Table of Young's modulus and elastic constant C13 for crystals of two elements

Using Quantum ESPRESSO 7.5 with LDA, we calculated the Young's modulus and elastic constant C13 for 13 crystals of two elements. The table shows what came out.

```
crystal          Young's modulus (GPa)  C13 (GPa)
TaP (I4_1md)                    318.48     152.91
AlSb (wurtzite)                  75.57      28.22
NbAs (I4_1md)                   243.55     124.24
ZrH2 (I4/mmm)                    99.03     119.83
RbC8 (P6/mmm)                   182.95      10.21
NbP (I4_1md)                    290.02     134.87
SiGe (P3m1)                     143.03      36.32
NbAs (WC type)                  275.57     151.97
WP (WC type)                    396.50     192.62
NbP (WC type)                   306.70     164.00
ZrAu2 (I4/mmm)                  107.51     140.74
CdS (wurtzite)                   49.71      50.00
NbN (I4_1md)                    623.91     165.02
```

Of the crystals in the table, NbN has the highest Young's modulus, at 623.91 GPa, and CdS has the lowest Young's modulus, at 49.71 GPa. The Young's modulus and the elastic constant C13 mostly rise together here. RbC8 and ZrH2 go against this. Although RbC8 has the higher Young's modulus of the two, 182.95 GPa against 99.03 GPa, its elastic constant C13 is lower, 10.21 GPa against 119.83 GPa. Taking only the 5 crystals that contain niobium, we get a mean Young's modulus of 347.95 GPa. The other crystals give 171.60 GPa. The series NbN 623.91 GPa, NbP (I4_1md) 290.02 GPa, NbAs (I4_1md) 243.55 GPa swaps one element for the next one down its group, and each step lowers the Young's modulus.